Calculated mean nearest-neighbour distance and density of crystals of space group Pnma

The table lists the mean nearest-neighbour distance and density of 17 crystals of space group Pnma, calculated with LDA in GPAW 26.7.0. The mean atomic mass follows from the formula alone and does not come from the calculations.

| crystal | mean nearest-neighbour distance (Å) | density (g/cm³) | mean atomic mass (u) |
|---|---|---|---|
| CuAsS | 2.2450 | 5.13 | 56.8 |
| BiSeCl | 2.7967 | 6.90 | 107.8 |
| CoB | 1.9386 | 7.86 | 34.9 |
| PtGe | 2.4671 | 14.05 | 133.9 |
| HfPbS3 | 2.5380 | 7.26 | 96.4 |
| BiSeBr | 2.8341 | 7.35 | 122.6 |
| PdB | 2.0054 | 9.75 | 58.6 |
| HfPtSi | 2.5323 | 14.36 | 133.9 |
| ZrPtSi | 2.5473 | 11.04 | 104.8 |
| HfFeSi | 2.4239 | 10.50 | 87.5 |
| TaFeP | 2.3232 | 12.24 | 89.3 |
| BiSeI | 2.8866 | 7.55 | 138.3 |
| MgH2 | 1.9694 | 1.85 | 8.8 |
| NiGe | 2.2978 | 8.57 | 65.7 |
| HfRuSi | 2.5249 | 11.20 | 102.5 |
| NiB | 1.9289 | 7.54 | 34.8 |
| PtSi | 2.4071 | 12.62 | 111.6 |

Crystals with a higher mean atomic mass tend to have a larger mean nearest-neighbour distance as well. PtGe and ZrPtSi run against this tendency. PtGe has the higher mean atomic mass of the two (133.9 u against 104.8 u), yet its mean nearest-neighbour distance is smaller (2.4671 Å against 2.5473 Å). Across the table, the mean nearest-neighbour distance spans from 1.9289 Å for NiB up to 2.8866 Å for BiSeI.